This table covers 10 crystals that contain oxygen. For each, it gives the density and band gap, calculated with PBEsol in Quantum ESPRESSO 7.5.

<table>
<tr><th>crystal</th><th>structure</th><th>density (g/cm³)</th><th>band gap (eV)</th></tr>
<tr><td>MgCd2O3</td><td>Cm</td><td>5.6</td><td>0.52</td></tr>
<tr><td>KScO2</td><td>R-3m</td><td>3.6</td><td>3.62</td></tr>
<tr><td>TaRuO4</td><td>Cmmm</td><td>8.6</td><td>0.00</td></tr>
<tr><td>Cu3IO</td><td>Pm-3m</td><td>7.8</td><td>0.00</td></tr>
<tr><td>HfNb2WO8</td><td>Pmmm</td><td>8.0</td><td>0.00</td></tr>
<tr><td>TaVO5</td><td>Pmn2_1</td><td>5.7</td><td>1.66</td></tr>
<tr><td>Y3TaO7</td><td>Cmcm</td><td>6.5</td><td>3.51</td></tr>
<tr><td>Ba2HfTiO6</td><td>Fm-3m</td><td>7.4</td><td>2.47</td></tr>
<tr><td>Pb6O</td><td>P-31c</td><td>11.3</td><td>0.00</td></tr>
<tr><td>CaMg3CdO5</td><td>Imm2</td><td>4.6</td><td>2.30</td></tr>
</table>

The density ranges from 3.6 g/cm³ for KScO2 to 11.3 g/cm³ for Pb6O. In most cases, a higher density goes with a smaller band gap. Ba2HfTiO6 and MgCd2O3 go against this trend. The density of Ba2HfTiO6 is higher (7.4 g/cm³ against 5.6 g/cm³). Yet its band gap is larger: 2.47 eV against 0.52 eV. Y3TaO7 and CaMg3CdO5 also break the trend. Y3TaO7 has the higher density (6.5 g/cm³ vs. 4.6 g/cm³), yet its band gap is larger than that of CaMg3CdO5 (3.51 eV vs. 2.30 eV).